Computed volume per atom, density of states near the Fermi level and Fermi velocity for a set of crystals that contain aluminium

Below we give the volume per atom, density of states near the Fermi level and Fermi velocity for 10 crystals that contain aluminium, as calculated with revPBE in SIESTA. Unlike the other columns, the mean atomic mass is not a calculated result. It follows from the formula alone.

| crystal | volume per atom (Å³) | mean atomic mass (u) | DOS within 0.2 eV of the Fermi level (states/eV per atom) | mean Fermi velocity (×10⁵ m/s) |
|---|---|---|---|---|
| Al2AgPd (Heusler) | 15.814 | 67.06 | 0.21 | 12.590 |
| Al2Cu (P-3m1) | 14.929 | 39.17 | 0.25 | 10.380 |
| LiAl (P4/mmm) | 16.089 | 16.96 | 0.28 | 10.760 |
| AlCu (R-3m) | 13.999 | 45.26 | 0.32 | 9.440 |
| ScAl3 (Cu3Au type) | 17.550 | 31.48 | 0.35 | 6.912 |
| Al2Ru (P4/mmm) | 17.282 | 51.68 | 0.37 | 8.187 |
| AlNi (R-3m) | 12.682 | 42.84 | 0.42 | 6.098 |
| Al2Rh (P4/mmm) | 17.292 | 52.29 | 0.43 | 7.067 |
| Al2CdPd (Heusler) | 17.282 | 68.20 | 0.58 | 7.519 |
| Al2Ru (P-3m1) | 15.184 | 51.68 | 0.63 | 4.931 |

Al2AgPd has the highest Fermi velocity in the table (12.590 ×10⁵ m/s), and Al2Ru (P-3m1) has the lowest Fermi velocity (4.931 ×10⁵ m/s). A higher Fermi velocity mostly goes with a lower density of states near the Fermi level in this set. One exception is Al2CdPd: its Fermi velocity is higher than that of ScAl3 (7.519 ×10⁵ m/s against 6.912 ×10⁵ m/s), yet its density of states near the Fermi level is higher (0.58 states/eV per atom against 0.35 states/eV per atom).